For 9 crystals of space group I-4 that contain sulfur, the effective electron mass, band gap and entropy at 298 K were calculated with PBEsol using VASP 6.6.1. The results are given below.

```
crystal   electron mass (mₑ)  band gap (eV)  entropy at 298 K (J/(K·mol of atoms))
HfSnS4                  0.61            1.5                                  36.47
ZrSnS4                  0.66            1.4                                  36.16
In2CdS4                 0.18            1.5                                  34.36
TiSnS4                  0.65            0.9                                  33.56
Al2HgS4                 0.25            2.2                                  28.93
AlGaCdS4                0.23            2.4                                  28.85
AlPS4                   0.72            2.2                                  25.04
ZnSO4                   0.59            4.6                                  20.39
BeSO4                   0.61            7.0                                  13.28
```

HfSnS4 shows the highest entropy at 298 K, 36.47 J/(K·mol of atoms), while BeSO4 shows the lowest entropy at 298 K, 13.28 J/(K·mol of atoms). In most cases, a larger band gap goes with a lower entropy at 298 K. HfSnS4 and TiSnS4 run against this tendency: HfSnS4 has the larger band gap (1.5 eV against 0.9 eV), yet its entropy at 298 K is higher (36.47 J/(K·mol of atoms) against 33.56 J/(K·mol of atoms)). Down one group of the periodic table, the series TiSnS4 33.56 J/(K·mol of atoms), ZrSnS4 36.16 J/(K·mol of atoms), HfSnS4 36.47 J/(K·mol of atoms) shows an entropy at 298 K that rises step by step. For the 3 crystals that contain tin, the mean entropy at 298 K is 35.40 J/(K·mol of atoms). For the remaining crystals it is 25.14 J/(K·mol of atoms).

The band gaps from PBEsol are, as a rule, underestimates of the measured values.